The density, formation energy and mean nearest-neighbour distance of crystals that contain molybdenum

The table lists the density, formation energy and mean nearest-neighbour distance of 9 crystals that contain molybdenum, calculated with LDA in SIESTA. The mean atomic mass comes from the formula, not from the calculations.

| crystal | structure | density (g/cm³) | mean atomic mass (u) | formation energy (eV/atom) | mean nearest-neighbour distance (Å) |
|---|---|---|---|---|---|
| Ir2WMoO10 | Cm | 7.714 | 59 | -1.728 | 1.87 |
| AlMoN2 | P-3m1 | 6.990 | 38 | -1.299 | 2.04 |
| NbMo2N3 | P-3m1 | 9.088 | 54 | -1.254 | 2.16 |
| Mo6SnS8 | R-3 | 5.969 | 63 | -0.912 | 2.41 |
| NbWMo2Se5S3 | Pm | 6.959 | 80 | -0.878 | 2.45 |
| ReMoSe4 | Cm | 8.444 | 100 | -0.380 | 2.51 |
| TiMo3 | Immm | 9.252 | 84 | -0.166 | 2.67 |
| NbMo3 | R-3m | 10.133 | 95 | -0.079 | 2.73 |
| WMo | P4/nmm | 15.173 | 140 | -0.008 | 2.71 |

A higher formation energy mostly goes with a higher density. A counterexample is Mo6SnS8, whose formation energy of -0.912 eV/atom is higher than the -1.728 eV/atom of Ir2WMoO10, while its density, 5.969 g/cm³, is lower than the 7.714 g/cm³ found for Ir2WMoO10. In the table, the highest density belongs to WMo (15.173 g/cm³) and the lowest density to Mo6SnS8 (5.969 g/cm³).